**Product of resistivity and mean free path, Fermi velocity and minimum optical phonon frequency of crystals that contain niobium**

We ran PBEsol calculations in GPAW on 19 crystals that contain niobium, and the table shows the resulting product of resistivity and mean free path, Fermi velocity and minimum optical phonon frequency.

```
crystal    structure  resistivity × mean free path (×10⁻¹⁶ Ω m²)  mean Fermi velocity (×10⁵ m/s)  min. optical phonon at Γ (cm⁻¹)
TiNbAlW         P4mm                                       21.41                           2.753                           155.50
NbWSiC          P3m1                                       11.88                           2.985                           159.64
TiNbRu2      Heusler                                        9.26                           3.410                           177.69
NbV3          P4/mmm                                        3.84                           3.443                           157.05
NbW3      Cu3Au type                                        4.60                           3.513                           102.00
NbGa3         I4/mmm                                       45.69                           3.552                            96.98
NbC          WC type                                        6.94                           3.732                           505.28
NbAlCo2       P4/mmm                                        8.12                           3.807                           166.89
TiTaNb2         P4mm                                        4.79                           3.832                            93.77
Nb2RuMo       P4/mmm                                       14.96                           4.006                           124.31
NbVC2          P-6m2                                        8.22                           4.324                           210.83
TaNbN2         P-3m1                                       15.67                           4.379                           181.03
NbRuGe         P-6m2                                       10.11                           5.667                           115.22
NbAlCuAg        P4mm                                       14.30                           6.447                           124.01
HfNbC2          R-3m                                       10.56                           6.484                           153.92
HfNbC2        P4/mmm                                       10.04                           7.076                           192.62
TaNbW2         F-43m                                        6.41                           7.131                           162.89
NbMo2          P-3m1                                        6.81                           7.556                           203.53
NbB2          P6/mmm                                        6.04                           8.337                           436.23
```

Knowing the product of resistivity and mean free path of a crystal here does not tell you much about its minimum optical phonon frequency, since the two are not related in any obvious way.

Not every crystal here is necessarily one that can be made. Calculations of this kind do not settle that question, and some entries exist only on paper.